The elastic constant C13 and maximum zone-centre phonon frequency without LO shift of 8 crystals of space group P6_3/mmc were computed in the unnamed plane-wave code at the r2SCAN level and are listed here.

| crystal | C13 (GPa) | max. phonon at Γ, no LO shift (cm⁻¹) |
|---|---|---|
| AlCuO2 | 90.8 | 862 |
| GaCuO2 | 106.5 | 767 |
| InCuO2 | 109.7 | 724 |
| Ta4SiC3 | 212.2 | 667 |
| Nb2SnC | 135.1 | 622 |
| Ti2AlB | 55.9 | 620 |
| Zr2RuB | 136.1 | 525 |
| Ti2InGe | 75.9 | 303 |

Of all entries, Ta4SiC3 reaches the highest elastic constant C13 (212.2 GPa) and Ti2AlB the lowest (55.9 GPa). The elastic constant C13 does not follow the maximum zone-centre phonon frequency without LO shift in any clear way here. Down the group, the elastic constant C13 rises without a break: AlCuO2 90.8 GPa, GaCuO2 106.5 GPa, InCuO2 109.7 GPa.